Calculations with LDA in FLEUR provide the minimum direct gaps of the 14 crystals of three elements gathered in the table below. The crystal structures used here had been relaxed beforehand with rev-vdW-DF2. The mean atomic mass in the table is not a result of the calculations but follows directly from the chemical formula.

```
crystal    structure  minimum direct gap (eV)  mean atomic mass (u)
Pb2Bi2Se5      P-3m1                      0.3                 136.4
GeSnS2        Pmc2_1                      1.1                  63.9
GeBi2Te4        R-3m                      0.5                 143.0
SnPbO2        P2_1/m                      2.0                  89.5
Ge2TeSe       P2_1/m                      0.3                  88.0
Sn2H2O          C2/m                      0.2                  51.1
SnPbI4          R-3m                      1.8                 138.9
MgSnO2        P4/nmm                      1.8                  43.8
GeSnO2          P4mm                      1.9                  55.8
CdPbI4          P2/m                      2.3                 137.9
CdPbSe2          R3m                      1.0                 119.4
HfSnO3           R-3                      3.2                  69.0
CdPbO2          P4mm                      1.6                  87.9
WTeSe         P6_3mc                      1.3                 130.1
```

- The minimum direct gaps range from 0.2 eV for Sn2H2O up to 3.2 eV for HfSnO3.
- No clear connection between the minimum direct gap and the mean atomic mass can be made out in this table.
- Averaged over the 4 crystals that contain selenium, the minimum direct gap comes to 0.7 eV, compared with 1.6 eV for the remainder.